# Density, effective hole mass and band gap of crystals that contain oxygen

Here are 9 crystals that contain oxygen with their density, effective hole mass and band gap. The values come from PBEsol calculations run in VASP 6.6.1.

```
crystal	density (g/cm³)	hole mass (mₑ)	band gap (eV)
GeO2 (Fddd)	3.500	2.422	3.311
MgSiO3 (Pnma)	4.072	1.401	5.772
Ti3SiO8 (Immm)	4.271	1.903	1.519
LaY3Si6N8O6 (Cm)	4.524	1.394	2.771
Zr3Si2O10 (C2/m)	4.662	1.480	2.687
ZrSiGe2O6 (Pmm2)	4.934	0.579	1.612
BaCaTi2O6 (R3m)	5.017	1.202	2.248
CuBiO2 (Immm)	7.756	1.298	0.577
TaNbAg2O6 (P4/m)	8.119	0.695	1.079
```

Of all the crystals here, CuBiO2 has the smallest band gap, 0.577 eV, and MgSiO3 the largest, 5.772 eV. On the whole, band gap goes down as density goes up: where the density is higher, the band gap tends to be smaller. Zr3Si2O10 and Ti3SiO8 go against this. Zr3Si2O10 has the higher density of the two (4.662 g/cm³ against 4.271 g/cm³), yet its band gap is larger: 2.687 eV against 1.519 eV.